Crystals of space group P4/mmm: density of states near the Fermi level and Fermi velocity

This table collects calculated density of states near the Fermi level and Fermi velocity for 18 crystals of space group P4/mmm, obtained with PBE in CP2K 2026.2. All structures used here had first been relaxed with PBEsol. The mean atomic mass in the table is not a calculated result but follows directly from the formula.

```
crystal  DOS within 0.2 eV of the Fermi level (states/eV per atom)  mean atomic mass (u)  mean Fermi velocity (×10⁵ m/s)
TaVIr2                                                        0.86                   154                             4.3
GaInSe2                                                       0.39                    86                             8.4
FePt                                                          0.62                   125                             5.3
ZrNbCN                                                        0.36                    53                             8.0
ZnAlRe2                                                       0.92                   116                             5.4
MnGa2Cu                                                       0.38                    64                             5.3
YVRu2                                                         0.75                    85                             2.8
TaAlRu2                                                       0.22                   103                             5.0
HfTiCN                                                        0.28                    63                             6.9
CoW                                                           0.59                   121                             5.3
TiCu                                                          1.13                    56                             4.1
NiIr3                                                         1.08                   159                             4.2
CuIr                                                          1.49                   128                             3.5
PdIrSi2                                                       0.64                    89                             5.1
PdPt3                                                         1.76                   173                             3.3
FeNiAu2                                                       1.14                   127                             2.4
TaVRh2                                                        0.92                   109                             4.0
MnGa2Ir                                                       0.38                    97                             5.7
```

Crystals with a higher density of states near the Fermi level mostly have a lower Fermi velocity. The tendency does not hold for GaInSe2 and TaAlRu2. Although the density of states near the Fermi level of GaInSe2 is higher (0.39 states/eV per atom against 0.22 states/eV per atom), its Fermi velocity is higher (8.4 ×10⁵ m/s against 5.0 ×10⁵ m/s). Among these crystals, the density of states near the Fermi level is highest for PdPt3 (1.76 states/eV per atom) and lowest for TaAlRu2 (0.22 states/eV per atom). Grouping the crystals shows that the 3 which contain gallium reach a mean density of states near the Fermi level of 0.38 states/eV per atom, against 0.85 states/eV per atom for the others.